Let us work through a set of 8 crystals of space group P4/mmm. Their formation energy and maximum zone-centre phonon frequency without LO shift were calculated with CP2K 2026.2 at the PBE level and are listed below.

| crystal | formation energy (eV/atom) | max. phonon at Γ, no LO shift (cm⁻¹) |
|---|---|---|
| TaMoN2 | -0.5811 | 481 |
| ZrZn2In | -0.3010 | 212 |
| Cd7Sb | 0.0387 | 108 |
| NbGaCo2 | -0.1610 | 248 |
| Ge4Se3S | -0.2419 | 187 |
| TaNbC2 | -0.6656 | 595 |
| Ca2CuAsO4 | -1.7138 | 476 |
| HfNbC2 | -0.8388 | 609 |

Reading down the maximum zone-centre phonon frequency without LO shift column, HfNbC2 has the highest value at 609 cm⁻¹, and Cd7Sb has the lowest at 108 cm⁻¹. Here the two properties run against each other: where the formation energy is higher, the maximum zone-centre phonon frequency without LO shift is usually lower.

Compare TaNbC2 and Ca2CuAsO4. TaNbC2 has the higher formation energy, -0.6656 eV/atom against -1.7138 eV/atom. But its maximum zone-centre phonon frequency without LO shift, 595 cm⁻¹, is higher than the 476 cm⁻¹ of Ca2CuAsO4. If we pick out the 3 crystals that contain niobium, their mean maximum zone-centre phonon frequency without LO shift is 484 cm⁻¹, compared with 293 cm⁻¹ for the remaining ones.